For 11 crystals of space group F-43m, densities of states near the Fermi level were calculated with PBE, using FLEUR MaX-R8.1. The results are collected below. The crystal structures had been relaxed with PBEsol before these calculations. Unlike the other values, the mean atomic mass comes directly from the formula.

```
crystal   mean atomic mass (u)  DOS within 0.2 eV of the Fermi level (states/eV per atom)
LiYCu4                   58.34                                                      0.616
KZn2Ga                   59.90                                                      0.433
TiCo4Mo                  63.26                                                      1.718
Li2GaAu                  70.14                                                      0.292
LiAlCuAu                 73.61                                                      0.260
AlNiAg2                  75.35                                                      0.410
CeZrNi4                  77.69                                                      1.473
Li2AuSb                  83.15                                                      0.079
ScZrIr4                 150.84                                                      0.683
CaZrPt4                 151.94                                                      0.547
YZrPt4                  160.08                                                      0.607
```

Compared crystal by crystal, mean atomic mass and density of states near the Fermi level follow no recognizable pattern. The 3 crystals that contain gold have a mean density of states near the Fermi level of 0.210 states/eV per atom, the others one of 0.811 states/eV per atom. The density of states near the Fermi level ranges from 0.079 states/eV per atom for Li2AuSb to 1.718 states/eV per atom for TiCo4Mo.